### Summary of computed elastic constant C11, elastic constant C12 and isotopically pure lattice thermal conductivity at 300 K for crystals of space group R-3m

The following table contains the calculated elastic constant C11, elastic constant C12 and isotopically pure lattice thermal conductivity at 300 K for 17 crystals of space group R-3m. All values were obtained with PET-OMAD-S in UPET.

```
crystal     C11 (GPa)  C12 (GPa)  lattice thermal conductivity at 300 K, single isotopes (W/(m K))
YSc2In2N5       339.9        107                                                              7.56
RbScS2           93.3         26                                                              4.28
LiCoO2          379.8        106                                                             28.72
Zn2GaIn3O8      244.7        116                                                             12.65
ScAl2GaN4       485.6        127                                                             10.84
KLaS2            64.3         24                                                              1.84
CsScSe2          71.9         22                                                              2.45
NaCoO2          311.6         96                                                             30.88
NaInS2          101.4         35                                                              2.59
RbYS2            86.4         24                                                              4.15
InAlN2          410.7        148                                                             10.94
RbLuS2           68.3         24                                                              2.93
ScInN2          353.4        110                                                             10.86
NaInSe2          81.3         30                                                              1.74
RbTlO2          122.7         76                                                              3.70
Sc2GaIn2N5      353.2        137                                                              6.21
KBiS2            77.0         21                                                              2.04
```

The isotopically pure lattice thermal conductivity at 300 K was highest for NaCoO2 (30.88 W/(m K)) and lowest for NaInSe2 (1.74 W/(m K)). A tendency was seen for the elastic constant C11 to be higher in crystals with a higher isotopically pure lattice thermal conductivity at 300 K. The trend was broken by NaCoO2 and ScAl2GaN4: although the isotopically pure lattice thermal conductivity at 300 K was higher for NaCoO2 (30.88 W/(m K)) than for ScAl2GaN4 (10.84 W/(m K)), the elastic constant C11 of NaCoO2 was lower, at 311.6 GPa against 485.6 GPa. A further exception was found for Zn2GaIn3O8 and Sc2GaIn2N5. Although the isotopically pure lattice thermal conductivity at 300 K of Zn2GaIn3O8 was higher (12.65 W/(m K) vs. 6.21 W/(m K)), its elastic constant C11 of 244.7 GPa was lower than the 353.2 GPa of Sc2GaIn2N5. Averaged over the 4 crystals that contain oxygen, the isotopically pure lattice thermal conductivity at 300 K was 18.99 W/(m K), whereas the average over the rest was 5.26 W/(m K).